The table gives calculated values for 6 point defects in crystals that contain oxygen. It shows the outward shift of the neighbours, gap between filled and empty levels and maximum shift of a host atom. We used r2SCAN in VASP for all of them.

| crystal | crystal structure | defect | mean outward shift of neighbours (Å) | gap between filled and empty levels (eV) | max. shift of a host atom (Å) |
|---|---|---|---|---|---|
| BSbO4 | I-4 | B vacancy, cell of 23 atoms | 0.27 | 0.056 | 0.71 |
| CrFeO3 | R-3 | Cr vacancy, cell of 39 atoms | 0.16 | 0.190 | 0.21 |
| MnO2 | P4_2nm | Mn vacancy, cell of 35 atoms | 0.11 | 0.000 | 0.18 |
| Li2TiO3 | C2/c | Li vacancy (site 2 of 2), cell of 35 atoms | 0.06 | 0.000 | 0.18 |
| Ta2O5 | Pbam | O vacancy (site 1 of 3), cell of 27 atoms | −0.01 | 0.518 | 0.22 |
| Ba2ZnWO6 | Fm-3m | W-on-Zn antisite, cell of 40 atoms | −0.06 | 0.000 | 0.06 |

The maximum shift of a host atom and the gap between filled and empty levels tend to rise together. A crystal with a larger maximum shift of a host atom usually has a larger gap between filled and empty levels too. The B vacancy in BSbO4 and the Cr vacancy in CrFeO3 go against this trend. The maximum shift of a host atom of the B vacancy in BSbO4 is larger (0.71 Å against 0.21 Å). But its gap between filled and empty levels is smaller (0.056 eV against 0.190 eV).